**Crystals of the NiAs type and their calculated lattice parameter a and Young's modulus**

The table summarizes the lattice parameter a and Young's modulus computed for 11 crystals of the NiAs type, using the PET-MAD-S 1.6 method as implemented in UPET.

<table>
<tr><th>crystal</th><th>a (Å)</th><th>Young's modulus (GPa)</th></tr>
<tr><td>AlAs</td><td>3.745</td><td>77.80</td></tr>
<tr><td>AlCu</td><td>2.758</td><td>137.32</td></tr>
<tr><td>AlP</td><td>3.596</td><td>112.80</td></tr>
<tr><td>ZrC</td><td>3.360</td><td>271.76</td></tr>
<tr><td>LaBi</td><td>4.570</td><td>44.75</td></tr>
<tr><td>AlN</td><td>2.823</td><td>452.91</td></tr>
<tr><td>NbP</td><td>3.318</td><td>276.58</td></tr>
<tr><td>NbS</td><td>3.291</td><td>228.41</td></tr>
<tr><td>SiC</td><td>2.843</td><td>458.12</td></tr>
<tr><td>ThBi</td><td>4.597</td><td>67.50</td></tr>
<tr><td>NaBr</td><td>4.091</td><td>25.57</td></tr>
</table>

The highest Young's modulus is found for SiC (458.12 GPa), the lowest for NaBr (25.57 GPa). In most cases, the lattice parameter a is smaller where the Young's modulus is higher. This tendency is not followed by NbP and AlCu. Although the Young's modulus of NbP is higher (276.58 GPa against 137.32 GPa), its lattice parameter a of 3.318 Å is larger than the 2.758 Å of AlCu. The Young's modulus decreases monotonically in the series AlN 452.91 GPa, AlP 112.80 GPa, AlAs 77.80 GPa, which differs only in one element taken from successive periods of the same group.